Table of elastic constant C13 and band gap for crystals that contain tellurium

For each of 10 crystals that contain tellurium, the following table gives the elastic constant C13 and band gap as calculated with PBE in CP2K 2026.2.

| crystal | structure | C13 (GPa) | band gap (eV) |
|---|---|---|---|
| SnPb3Te4 | P4/mmm | 5.11 | 0.29 |
| CdSnTeS | R3m | 11.08 | 0.00 |
| NbTeF2 | P4/mmm | 18.56 | 0.00 |
| CdPbTe2 | P3m1 | 20.18 | 0.82 |
| Pb2TeSe | P-4m2 | 26.10 | 0.30 |
| GaAuTe2 | R3m | 27.12 | 0.00 |
| Hg4TeSeS2 | P3m1 | 28.96 | 0.00 |
| Zn2TeS | R3m | 30.41 | 0.23 |
| Cd2TeSe | P-4m2 | 34.29 | 0.38 |
| Bi2TeO2 | I4/mmm | 42.68 | 0.00 |

Comparing the elastic constant C13 with the band gap across the table reveals no systematic trend. Of all entries, SnPb3Te4 has the lowest elastic constant C13 at 5.11 GPa, whereas Bi2TeO2 reaches 42.68 GPa, the highest elastic constant C13 listed. On average, crystals that contain lead (3 of them) show an elastic constant C13 of 17.13 GPa, and the others one of 27.59 GPa.

The band gaps reported here were obtained with PBE, which usually gives smaller values than are measured.